Results for crystals with the rock-salt structure: density and lattice parameter a

Listed below are 16 crystals with the rock-salt structure together with their density and lattice parameter a. These quantities were computed with LDA, and the calculations were run in VASP 6.6.1.

| crystal | density (g/cm³) | a (Å) |
|---|---|---|
| CsI | 4.1 | 7.471 |
| InTe | 7.1 | 6.102 |
| AlCl | 2.1 | 5.845 |
| NaAg | 4.5 | 5.766 |
| GaTl | 9.6 | 5.742 |
| CaS | 2.8 | 5.571 |
| CuI | 7.5 | 5.530 |
| GeSe | 6.0 | 5.521 |
| NaCl | 2.4 | 5.470 |
| ZnSe | 6.7 | 5.224 |
| NaB | 1.6 | 5.204 |
| MgS | 2.8 | 5.118 |
| AlP | 3.1 | 5.003 |
| ZrC | 6.8 | 4.646 |
| BeS | 2.9 | 4.556 |
| BP | 3.6 | 4.265 |

Within this table, the density and the lattice parameter a show no clear relation to each other. For the crystals BeS 4.556 Å, MgS 5.118 Å, CaS 5.571 Å, related by substitution of one element down a group of the periodic table, each step brings an increase in the lattice parameter a. The values of the lattice parameter a span the interval between 4.265 Å, found for BP, and 7.471 Å, found for CsI.